This table gives calculated elastic constant C11, volume per atom, band gap and Poisson's ratio for 18 crystals that contain yttrium. The calculations used PBE and were run in the unnamed plane-wave code.

| crystal | C11 (GPa) | volume per atom (Å³) | band gap (eV) | Poisson's ratio |
|---|---|---|---|---|
| YSc4N5 (R-3m) | 380 | 12.1 | 0.0 | 0.1967 |
| Y2ScAlO6 (P-6m2) | 242 | 12.9 | 3.1 | 0.3003 |
| YNiSb (half-Heusler) | 185 | 21.5 | 0.3 | 0.2447 |
| YAl2 (cubic Laves) | 172 | 20.4 | 0.0 | 0.2009 |
| CsYWMoO8 (P3m1) | 58 | 22.6 | 4.2 | 0.2401 |
| YInN2 (P4/nmm) | 279 | 14.0 | 0.7 | 0.2369 |
| YZn (CsCl type) | 90 | 22.9 | 0.0 | 0.2677 |
| YSc3GaN5 (R3m) | 353 | 11.8 | 0.4 | 0.2700 |
| Y2Ga5In (I4/mmm) | 110 | 20.6 | 0.0 | 0.2840 |
| LiY2Si2 (P4/mbm) | 102 | 21.4 | 0.0 | 0.2179 |
| Y2Al8Co (P4/mmm) | 183 | 18.1 | 0.0 | 0.1913 |
| YSc3InN5 (R3m) | 359 | 12.4 | 0.5 | 0.2324 |
| YCd4PO4 (P4/mmm) | 149 | 16.9 | 0.0 | 0.3215 |
| YInO3 (R32) | 243 | 14.1 | 2.5 | 0.3240 |
| Y2InSn5 (I4/mmm) | 89 | 26.2 | 0.0 | 0.3491 |
| La2YAl3O9 (P4/mmm) | 335 | 10.8 | 3.2 | 0.2273 |
| Y2ScAlN4 (P-42m) | 172 | 15.3 | 0.9 | 0.3680 |
| YSn3 (Cu3Au type) | 67 | 26.4 | 0.0 | 0.3705 |

Among these crystals, YSn3 shows the largest volume per atom (26.4 Å³), while La2YAl3O9 shows the smallest (10.8 Å³). In most cases, a crystal with a larger volume per atom than another has the lower elastic constant C11 of the two. Against this tendency, the elastic constant C11 of YNiSb is higher than that of YCd4PO4, 185 GPa as opposed to 149 GPa, even though YNiSb has the larger volume per atom of the two (21.5 Å³ as opposed to 16.9 Å³). Whether every one of these crystals can actually be made is not settled by such calculations. Some are known only on paper.